**Calculated surface energy and band gap of films with (11-20) faces**

The following table contains the surface energy and band gap of 11 films with (11-20) faces. None of the values are measured. They were obtained from calculations with LDA in SIESTA.

| crystal | crystal structure | film | surface energy (J/m²) | band gap (eV) |
|---|---|---|---|---|
| GaInSb2(11-20) | P3m1 | 6.7 Å | 0.53 | 0.493 |
| In2SbP(11-20) | P3m1 | 6.5 Å | 0.55 | 0.599 |
| NaAlSeS(11-20) | R3m | 16.2 Å | 0.65 | 1.840 |
| MgCdS2(11-20) | P3m1 | 6.0 Å | 0.66 | 2.738 |
| Ba2PCl(11-20) | R-3m | 4.6 Å | 0.66 | 1.870 |
| CaZn2Sb2(11-20) | P-3m1 | 8.8 Å | 0.69 | 0.794 |
| SrZrO2(11-20) | R3m | 3.6 Å | 0.71 | 0.000 |
| InAg(11-20) | WC type | 7.9 Å | 0.73 | 0.000 |
| NiS(11-20) | NiAs type | 5.1 Å | 0.93 | 0.000 |
| InAgAu(11-20) | R3m | 4.7 Å | 1.17 | 0.000 |
| Ti(11-20) | hcp | 8.7 Å | 2.36 | 0.000 |

As a rule, though not without exceptions, the crystals whose band gap is larger are those whose surface energy is lower. The comparison of MgCdS2(11-20) with GaInSb2(11-20) runs against this pattern. Although MgCdS2(11-20) has a larger band gap (2.738 eV versus 0.493 eV), its surface energy of 0.66 J/m² is higher than that of GaInSb2(11-20) (0.53 J/m²). The highest surface energy in the table belongs to Ti(11-20) (2.36 J/m²), while GaInSb2(11-20) has the lowest (0.53 J/m²).